## Computed values of band gap and electron affinity for films with (001) faces

For 8 films with (001) faces, the table gives the band gap and electron affinity as calculated with PBE in CP2K. Relaxation of the crystal structures had been done with r2SCAN before the present calculations.

| crystal | crystal structure | film | band gap (eV) | electron affinity (eV) |
|---|---|---|---|---|
| GeSnO4(001) | I4_1/a | 8.0 Å | 1.339 | 6.41 |
| GeO2(001) | P4_12_12 | 10.8 Å | 2.207 | 5.82 |
| MgC2(001) | I4/mmm | 14.1 Å | 2.191 | 4.69 |
| CsI3(001) | Pnma | 10.5 Å | 1.867 | 3.83 |
| MgTiO3(001) | C2/m | 6.4 Å | 3.072 | 3.82 |
| Li2TiF6(001) | P4_2/mnm | 13.6 Å | 4.582 | 3.72 |
| NaBF4(001) | Cmcm | 13.7 Å | 7.923 | 1.30 |
| RbCl(001) | rock salt | 16.7 Å | 4.805 | 1.20 |

The largest band gap in the table belongs to NaBF4(001), the smallest band gap to GeSnO4(001). A larger electron affinity is, for the most part, accompanied by a smaller band gap. GeO2(001) and CsI3(001) depart from this pattern. The electron affinity is larger for GeO2(001) (5.82 eV) than for CsI3(001) (3.83 eV), yet the band gap of GeO2(001), at 2.207 eV, is larger than the 1.867 eV found for CsI3(001). The 3 crystals that contain oxygen have a mean band gap of 2.206 eV, the others one of 4.274 eV.